Volume per atom and minimum direct gap of crystals of space group Pnma

The volume per atom and minimum direct gap of 8 crystals of space group Pnma are shown below. They were computed with VASP at the PBE level.

\begin{tabular}{lrr}
\hline
crystal & volume per atom (Å³) & minimum direct gap (eV) \\
\hline
FeHO2 & 8.790 & 0.42 \\
P2Te3 & 28.575 & 0.46 \\
Na2Te & 29.874 & 1.61 \\
HfPbO3 & 14.117 & 2.72 \\
Li3AsO4 & 11.110 & 4.16 \\
Li3NO4 & 9.093 & 5.38 \\
Li3PO4 & 10.106 & 5.83 \\
YF3 & 12.851 & 7.62 \\
\hline
\end{tabular}

No clear link between the volume per atom and the minimum direct gap appears in these data.